For 19 crystals of space group Pnc2 that contain oxygen, the lattice parameter a and band gap given below were obtained from PBEsol calculations performed in VASP 6.6.1.

```
crystal    a (Å)  band gap (eV)
TaNbAl2O8  4.765          2.956
TiGeO4     4.844          2.440
Y2TaNbO8   5.164          3.023
ScTaO4     5.137          3.571
HfSnO4     5.208          2.995
TaAlO4     4.845          3.597
Ti2TaNbO8  4.925          0.000
SnSiO4     4.872          2.393
LuTaO4     5.206          3.609
HfWO4      5.104          0.000
VWO4       4.844          0.000
HfTiO4     5.009          3.159
Y4S3O3     7.123          2.466
SiGeO4     4.652          3.304
ZrTiO4     5.008          3.116
GeSnO4     5.016          1.315
TiVO4      4.856          0.000
TiWO4      4.946          0.000
Sc2TaNbO8  5.011          2.947
```

TiGeO4 and Y4S3O3 have nearly the same band gap (2.440 eV and 2.466 eV), but their lattice parameter a differs clearly: 4.844 Å against 7.123 Å. No clear relation between band gap and lattice parameter a is apparent in this table.